### Results for aluminium-doped crystals that contain oxygen: change in volume per atom, distance to the site's neighbours, maximum gap near the Fermi level and maximum atomic spin moment

For 18 aluminium-doped crystals that contain oxygen, change in volume per atom, distance to the site's neighbours, maximum gap near the Fermi level and maximum atomic spin moment were calculated with PBEsol using the unnamed plane-wave code. The results are given below.

```json
[
  {"crystal": "CO2", "crystal structure": "P3_121", "defect": "Al-doped, cell of 54 atoms", "change in volume (%)": 4.7, "mean distance to neighbours (Å)": 1.700, "max. gap near the Fermi level (eV)": 6.1, "max. spin moment of an atom (μB)": 0.053},
  {"crystal": "Si3GeO8", "crystal structure": "C2", "defect": "Al-doped, cell of 48 atoms", "change in volume (%)": 2.1, "mean distance to neighbours (Å)": 1.740, "max. gap near the Fermi level (eV)": 4.6, "max. spin moment of an atom (μB)": 0.144},
  {"crystal": "SiGe3O8", "crystal structure": "C2", "defect": "Al-doped, cell of 48 atoms", "change in volume (%)": 1.4, "mean distance to neighbours (Å)": 1.745, "max. gap near the Fermi level (eV)": 3.6, "max. spin moment of an atom (μB)": 0.163},
  {"crystal": "MnSi2O5", "crystal structure": "C2/c", "defect": "Al-doped, cell of 32 atoms", "change in volume (%)": 2.1, "mean distance to neighbours (Å)": 1.745, "max. gap near the Fermi level (eV)": 1.4, "max. spin moment of an atom (μB)": 3.889},
  {"crystal": "Si3CO8", "crystal structure": "C2", "defect": "Al-doped, cell of 48 atoms", "change in volume (%)": 1.6, "mean distance to neighbours (Å)": 1.747, "max. gap near the Fermi level (eV)": 5.7, "max. spin moment of an atom (μB)": 0.144},
  {"crystal": "HfSiO4", "crystal structure": "P2_1", "defect": "Al-doped, cell of 24 atoms", "change in volume (%)": 5.6, "mean distance to neighbours (Å)": 1.749, "max. gap near the Fermi level (eV)": 4.6, "max. spin moment of an atom (μB)": 0.135},
  {"crystal": "Si2SnO6", "crystal structure": "C2", "defect": "Al-doped, cell of 36 atoms", "change in volume (%)": -0.5, "mean distance to neighbours (Å)": 1.752, "max. gap near the Fermi level (eV)": 3.3, "max. spin moment of an atom (μB)": 0.135},
  {"crystal": "CdSiSnO5", "crystal structure": "C2/c", "defect": "Al-doped, cell of 32 atoms", "change in volume (%)": 0.9, "mean distance to neighbours (Å)": 1.763, "max. gap near the Fermi level (eV)": 2.3, "max. spin moment of an atom (μB)": 0.118},
  {"crystal": "ZrHfGe2O8", "crystal structure": "I-4", "defect": "Al-doped, cell of 24 atoms", "change in volume (%)": -0.1, "mean distance to neighbours (Å)": 1.802, "max. gap near the Fermi level (eV)": 4.0, "max. spin moment of an atom (μB)": 0.102},
  {"crystal": "Zr3Ti2Pb5O15", "crystal structure": "Cm", "defect": "Al-doped, cell of 25 atoms", "change in volume (%)": -0.6, "mean distance to neighbours (Å)": 1.851, "max. gap near the Fermi level (eV)": 1.5, "max. spin moment of an atom (μB)": 0.092},
  {"crystal": "Y2ZnNiO6", "crystal structure": "R-3", "defect": "Al-doped, cell of 40 atoms", "change in volume (%)": -1.0, "mean distance to neighbours (Å)": 1.910, "max. gap near the Fermi level (eV)": 0.8, "max. spin moment of an atom (μB)": 0.251},
  {"crystal": "BaNi2As2O8", "crystal structure": "R-3", "defect": "Al-doped, cell of 52 atoms", "change in volume (%)": 0.3, "mean distance to neighbours (Å)": 1.913, "max. gap near the Fermi level (eV)": 1.0, "max. spin moment of an atom (μB)": 1.512},
  {"crystal": "ZrHfTi2O8", "crystal structure": "Cm", "defect": "Al-doped, cell of 36 atoms", "change in volume (%)": -0.8, "mean distance to neighbours (Å)": 1.920, "max. gap near the Fermi level (eV)": 2.7, "max. spin moment of an atom (μB)": 0.192},
  {"crystal": "GeNi2O4", "crystal structure": "spinel", "defect": "Al-doped, cell of 28 atoms", "change in volume (%)": -0.2, "mean distance to neighbours (Å)": 1.932, "max. gap near the Fermi level (eV)": 0.5, "max. spin moment of an atom (μB)": 1.524},
  {"crystal": "MgCdSn2O6", "crystal structure": "R3", "defect": "Al-doped, cell of 40 atoms", "change in volume (%)": -2.1, "mean distance to neighbours (Å)": 1.956, "max. gap near the Fermi level (eV)": 1.8, "max. spin moment of an atom (μB)": 0.094},
  {"crystal": "ScFeBi2O6", "crystal structure": "R3", "defect": "Al-doped, cell of 40 atoms", "change in volume (%)": -1.4, "mean distance to neighbours (Å)": 1.956, "max. gap near the Fermi level (eV)": 0.9, "max. spin moment of an atom (μB)": 3.679},
  {"crystal": "Ta2NiO6", "crystal structure": "P4_2/mnm", "defect": "Al-doped, cell of 36 atoms", "change in volume (%)": -0.9, "mean distance to neighbours (Å)": 1.957, "max. gap near the Fermi level (eV)": 0.7, "max. spin moment of an atom (μB)": 1.392},
  {"crystal": "LaSc2RuO6", "crystal structure": "R3", "defect": "Al-doped, cell of 40 atoms", "change in volume (%)": -0.9, "mean distance to neighbours (Å)": 1.969, "max. gap near the Fermi level (eV)": 1.4, "max. spin moment of an atom (μB)": 0.582}
]
```

Al-doped CO2 has the largest maximum gap near the Fermi level, at 6.1 eV. Al-doped GeNi2O4 has the smallest, at 0.5 eV. The data show a tendency for maximum gap near the Fermi level to decrease as distance to the site's neighbours increases: entries with a larger distance to the site's neighbours mostly have a smaller maximum gap near the Fermi level. Al-doped ZrHfGe2O8 and Al-doped MnSi2O5 do not follow this tendency. Al-doped ZrHfGe2O8 has the larger distance to the site's neighbours (1.802 Å against 1.745 Å), but its maximum gap near the Fermi level is larger (4.0 eV against 1.4 eV). The distance to the site's neighbours of Al-doped Si3GeO8 (1.740 Å) is close to that of Al-doped MnSi2O5 (1.745 Å), while their maximum gaps near the Fermi level are 4.6 eV and 1.4 eV.